This page gives calculated minimum direct gaps for 8 crystals that contain nickel. The calculations were done in VASP at the HSE06 level. The structures used here come from an earlier relaxation with r2SCAN. Unlike the other columns, the mean atomic mass needs no calculation beyond the formula.

| crystal | structure | mean atomic mass (u) | minimum direct gap (eV) |
|---|---|---|---|
| La4NiO8 | Cmmm | 57 | 2.1 |
| ScNiAs | half-Heusler | 60 | 1.7 |
| ScNiSb | half-Heusler | 75 | 1.6 |
| ScNiBi | half-Heusler | 104 | 1.3 |
| Ba3SrNi4O8 | Imm2 | 54 | 2.9 |
| HfNiGe | half-Heusler | 103 | 1.7 |
| ScNiP | half-Heusler | 45 | 1.7 |
| NiF2 | P4_2/mnm | 32 | 6.0 |

In terms of minimum direct gap, ScNiBi sits at the low end with 1.3 eV and NiF2 at the high end with 6.0 eV. There is a rough trend that the minimum direct gap is smaller where the mean atomic mass is higher. The trend breaks for La4NiO8 and ScNiP. La4NiO8 has a mean atomic mass of 57 u and ScNiP one of 45 u, yet the minimum direct gap is 2.1 eV for La4NiO8 and 1.7 eV for ScNiP, so larger for La4NiO8. Crystals that contain scandium (4 of them) have a mean minimum direct gap of 1.6 eV, compared with 3.2 eV for the others.